We ran PBE calculations in CP2K 2026.2 for 7 crystals that contain tellurium. The table shows the resulting volume per atom, minimum optical phonon frequency and maximum zone-centre phonon frequency without LO shift.

\begin{tabular}{lrrr}
\hline
crystal & volume per atom (Å³) & min. optical phonon at Γ (cm⁻¹) & max. phonon at Γ, no LO shift (cm⁻¹) \\
\hline
AlAgTe2 (I-42d) & 31.625 & 32.9 & 302.9 \\
IrTe2 (Pnnm) & 25.319 & 74.1 & 187.7 \\
RhTe2 (CdI2 type) & 25.722 & 108.4 & 179.7 \\
YTe (WC type) & 29.626 & 156.1 & 171.1 \\
CdHgTeSe (Pmm2) & 33.637 & 26.9 & 158.0 \\
HgPbTeSe (Pmm2) & 39.190 & 13.8 & 126.9 \\
CdSnTeSe (C2) & 29.165 & 33.0 & 126.1 \\
\hline
\end{tabular}

- The minimum optical phonon frequency and the volume per atom mostly run against each other: a higher minimum optical phonon frequency usually means a smaller volume per atom.
- The trend fails for YTe and IrTe2. YTe has the higher minimum optical phonon frequency of the two, 156.1 cm⁻¹ against 74.1 cm⁻¹. Still, its volume per atom is larger, at 29.626 Å³ against 25.319 Å³.
- In volume per atom, IrTe2 sits at the bottom with 25.319 Å³. HgPbTeSe sits at the top with 39.190 Å³.

Volumes from PBE are usually slightly larger than measured ones. Densities are therefore slightly too low.